## Volume per atom and minimum optical phonon frequency across crystals that contain tellurium

We ran PBEsol calculations in VASP on 10 crystals that contain tellurium, and what you see in the table are the resulting volume per atom and minimum optical phonon frequency.

| crystal | volume per atom (Å³) | min. optical phonon at Γ (cm⁻¹) |
|---|---|---|
| GaAgHg2Te4 (I-42m) | 32.152 | 25.03 |
| Mg2SnTe3 (Immm) | 27.771 | 54.81 |
| VCu3Te4 (P-43m) | 24.443 | 62.31 |
| FeTeSe (Pmn2_1) | 18.116 | 122.97 |
| Cd3SnTe4 (P4/mmm) | 27.928 | 20.88 |
| La2TeO2 (I4/mmm) | 21.582 | 76.22 |
| Cd2TeS (P6_3mc) | 29.298 | 20.89 |
| AgTe2Se (I4/mmm) | 24.867 | 24.16 |
| Mg2TeS (P6_3mc) | 27.480 | 29.97 |
| Mg6TeSe3S2 (P3m1) | 25.951 | 25.94 |

Among these crystals, FeTeSe has the highest minimum optical phonon frequency, 122.97 cm⁻¹, while Cd3SnTe4 has the lowest, 20.88 cm⁻¹. Now compare volume per atom with minimum optical phonon frequency: crystals with a larger volume per atom mostly have a lower minimum optical phonon frequency. Against the trend, Mg2SnTe3 has a larger volume per atom than AgTe2Se, 27.771 Å³ against 24.867 Å³, and a minimum optical phonon frequency that is higher, 54.81 cm⁻¹ against 24.16 cm⁻¹. For the minimum optical phonon frequency, the 3 crystals that contain sulfur give a mean of 25.60 cm⁻¹, and all the others a mean of 55.20 cm⁻¹.